I calculated the volume per atom and density of 10 crystals that contain calcium with PBE, using the unnamed code, and collect the results in the table below. Unlike the other columns, the mean atomic mass is not a result of the calculations but is fixed by the formula.

\begin{tabular}{lrrrr}
\hline
crystal & structure & volume per atom (Å³) & density (g/cm³) & mean atomic mass (u) \\
\hline
Ca2I & antifluorite & 40.33 & 2.84 & 69.02 \\
Ca3S & Cu3Au type & 30.66 & 2.06 & 38.07 \\
CaSnSe3 & cubic perovskite & 29.59 & 4.44 & 79.14 \\
Ca2Se & P-4m2 & 39.80 & 2.21 & 53.04 \\
Ca4Ge2N & P-3m1 & 24.95 & 3.04 & 45.65 \\
CaC & P4/mmm & 15.18 & 2.85 & 26.04 \\
CaBi & WC type & 33.46 & 6.18 & 124.53 \\
Ca2SiN2 & P6/mmm & 27.46 & 1.65 & 27.25 \\
NaCa2 & P6/mmm & 41.91 & 1.36 & 34.38 \\
Ca3Ta & P6\_3/mmc & 30.96 & 4.04 & 75.30 \\
\hline
\end{tabular}

The density and the mean atomic mass broadly go together in this table. A higher density usually comes with a higher mean atomic mass. The trend breaks down for CaC relative to Ca3S. Its density is higher, at 2.85 g/cm³ against 2.06 g/cm³, but its mean atomic mass is lower, at 26.04 u against 38.07 u. Despite its heavier atoms, Ca3S has the lower density, because its atoms take up more room than those of CaC (30.66 Å³ against 15.18 Å³ per atom). The crystals Ca2I and CaC have nearly the same density, 2.84 g/cm³ and 2.85 g/cm³, yet their mean atomic masses differ clearly, 69.02 u against 26.04 u.

As is typical for PBE, the calculated volumes are likely to be slightly too large and the densities slightly too small.